## Point defects in crystals that contain oxygen: computed outward shift of the neighbours, maximum atomic spin moment and maximum shift of a host atom

The table below lists the outward shift of the neighbours, maximum atomic spin moment and maximum shift of a host atom of 11 point defects in crystals that contain oxygen, calculated with PBE in VASP.

```json
[
  {"crystal": "LaGdO3", "crystal structure": "P3m1", "defect": "La-on-Gd antisite, +1% biaxial strain in the (0001) plane, cell of 30 atoms", "mean outward shift of neighbours (Å)": 0.058, "max. spin moment of an atom (μB)": 6.8, "max. shift of a host atom (Å)": 0.06},
  {"crystal": "SnO2", "crystal structure": "Cmmm", "defect": "Sn vacancy (site 2 of 2), −2.4% biaxial strain in the (110) plane, cell of 23 atoms", "mean outward shift of neighbours (Å)": 0.023, "max. spin moment of an atom (μB)": 0.6, "max. shift of a host atom (Å)": 0.07},
  {"crystal": "Mg2SiGeO6", "crystal structure": "R3", "defect": "Mg vacancy (site 2 of 2), cell of 39 atoms", "mean outward shift of neighbours (Å)": 0.084, "max. spin moment of an atom (μB)": 0.3, "max. shift of a host atom (Å)": 0.13},
  {"crystal": "MnHgO3", "crystal structure": "cubic perovskite", "defect": "Hg-on-Mn antisite, cell of 40 atoms", "mean outward shift of neighbours (Å)": 0.160, "max. spin moment of an atom (μB)": 2.7, "max. shift of a host atom (Å)": 0.16},
  {"crystal": "Ba2ZrSnO6", "crystal structure": "P4/mmm", "defect": "Sn vacancy, cell of 39 atoms", "mean outward shift of neighbours (Å)": 0.120, "max. spin moment of an atom (μB)": 0.3, "max. shift of a host atom (Å)": 0.17},
  {"crystal": "GaCuW2O8", "crystal structure": "P2", "defect": "Cu-on-W antisite (6-fold site), cell of 24 atoms", "mean outward shift of neighbours (Å)": 0.099, "max. spin moment of an atom (μB)": 0.7, "max. shift of a host atom (Å)": 0.20},
  {"crystal": "Al2O3", "crystal structure": "R-3c", "defect": "Al vacancy, cell of 39 atoms", "mean outward shift of neighbours (Å)": 0.163, "max. spin moment of an atom (μB)": 0.4, "max. shift of a host atom (Å)": 0.23},
  {"crystal": "GeSnO4", "crystal structure": "Cmmm", "defect": "Ge vacancy, cell of 23 atoms", "mean outward shift of neighbours (Å)": 0.157, "max. spin moment of an atom (μB)": 0.5, "max. shift of a host atom (Å)": 0.26},
  {"crystal": "ZrHfTi2O8", "crystal structure": "Cmm2", "defect": "O vacancy (site 4 of 4), cell of 23 atoms", "mean outward shift of neighbours (Å)": 0.149, "max. spin moment of an atom (μB)": 0.5, "max. shift of a host atom (Å)": 0.29},
  {"crystal": "Na3VH6O7", "crystal structure": "R3", "defect": "Na vacancy, cell of 33 atoms", "mean outward shift of neighbours (Å)": 0.138, "max. spin moment of an atom (μB)": 0.2, "max. shift of a host atom (Å)": 0.40},
  {"crystal": "Ti2Pb4Sb2O13", "crystal structure": "Imm2", "defect": "Sb vacancy, cell of 41 atoms", "mean outward shift of neighbours (Å)": 0.440, "max. spin moment of an atom (μB)": 0.2, "max. shift of a host atom (Å)": 0.73}
]
```

The smallest outward shift of the neighbours is obtained for the Sn vacancy in SnO2 (0.023 Å) and the largest outward shift of the neighbours for the Sb vacancy in Ti2Pb4Sb2O13 (0.440 Å). A larger maximum shift of a host atom mostly goes together with a larger outward shift of the neighbours in this table. Exceptions exist, such as the Na vacancy in Na3VH6O7 compared with the Hg-on-Mn antisite in MnHgO3. The maximum shift of a host atom of the Na vacancy in Na3VH6O7 (0.40 Å) is larger than that of the Hg-on-Mn antisite in MnHgO3 (0.16 Å), but its outward shift of the neighbours (0.138 Å) is smaller than 0.160 Å.